# Crystals of space group R32 that contain gallium: formation energy and band gap

VASP 6.6.1 calculations at the PBE level gave the formation energy and band gap of the 13 crystals of space group R32 that contain gallium listed here. The column for mean atomic mass is derived from the formula alone.

```
crystal     mean atomic mass (u)  formation energy (eV/atom)  band gap (eV)
Al5GaN6                    24.06                       -1.10           2.76
YGa3B4O12                  26.67                       -2.37           4.40
Ga3InB4O12                 27.96                       -2.07           2.34
AlGa3O6                    33.21                       -2.10           2.96
Al2GaInO6                  33.45                       -2.27           2.72
Ga3InO6                    42.00                       -1.73           1.85
CeGa2PbO6                  58.28                       -2.02           0.47
Zn5Ga                      66.10                        0.04           0.00
AlGaSe3                    66.72                       -0.58           0.00
Nb3V3Ga2                   71.37                       -0.15           0.00
GaInSe3                    84.29                       -0.42           0.00
GaInTe3                   113.47                       -0.16           0.00
Hf3Ga2W3                  153.30                        0.02           0.00
```

Band gap and mean atomic mass mostly move in opposite directions here. Compare YGa3B4O12 and Al5GaN6: the band gap is 4.40 eV against 2.76 eV, the mean atomic mass 26.67 u against 24.06 u, so YGa3B4O12 combines a larger band gap with a mean atomic mass that is higher. Measured band gaps are usually larger than those from PBE. The calculations say nothing about whether all of these crystals can be made. Some have been described only on paper.